# Calculated mean nearest-neighbour distance and Fermi velocity of crystals of three elements

We list 7 crystals of three elements in the table below. Each row shows the mean nearest-neighbour distance and Fermi velocity of one crystal. These values were computed with vdW-DF-C09 in SIESTA 5.4.2.

\begin{tabular}{lrrr}
\hline
crystal & structure & mean nearest-neighbour distance (Å) & mean Fermi velocity (×10⁵ m/s) \\
\hline
ZnNiAu2 & P4/mmm & 2.7023 & 5.14 \\
CaHfPt2 & Amm2 & 2.7668 & 4.55 \\
NbSeS & R3m & 2.5155 & 2.24 \\
ZrHfSi2 & P4/mmm & 2.6697 & 3.85 \\
TiNi2Sn & Heusler & 2.6246 & 3.10 \\
TiGaNi2 & Heusler & 2.5284 & 2.89 \\
AlMoN2 & P-3m1 & 2.0644 & 6.47 \\
\hline
\end{tabular}

No clear link between the mean nearest-neighbour distance and the Fermi velocity appears in this table.